Below are 8 germanium-doped crystals. For each, the maximum gap near the Fermi level and substitution energy are given. The values come from PBEsol calculations in the unnamed code.

```
crystal	crystal structure	defect	max. gap near the Fermi level (eV)	substitution energy (eV)
AlGaO3	R32	Ge-doped, cell of 40 atoms	3.177	5.74
LaBiTeO2	I4mm	Ge-doped, cell of 25 atoms	1.116	0.97
Sr3SiO	Pnma	Ge-doped, cell of 40 atoms	0.282	-0.49
HgTe	zinc blende	Ge-doped, cell of 32 atoms	0.226	0.94
LaNbO4	I4_1/a	Ge-doped, cell of 48 atoms	4.025	5.84
SrSnO3	Imma	Ge-doped, cell of 30 atoms	1.730	0.21
VGaC2	Cm	Ge-doped, cell of 40 atoms	0.482	-0.40
MgGa2SiN4	I-42m	Ge-doped, cell of 40 atoms	2.577	2.42
```

There is a positive tendency. Where the substitution energy is higher, the maximum gap near the Fermi level is mostly larger too. An exception: Ge-doped HgTe has a higher substitution energy than Ge-doped VGaC2 (0.94 eV against -0.40 eV). Its maximum gap near the Fermi level is smaller all the same (0.226 eV against 0.482 eV). The substitution energy is highest for Ge-doped LaNbO4, 5.84 eV, and lowest for Ge-doped Sr3SiO, -0.49 eV.

The defects have no charge, and the pure elements serve as the source and sink of atoms.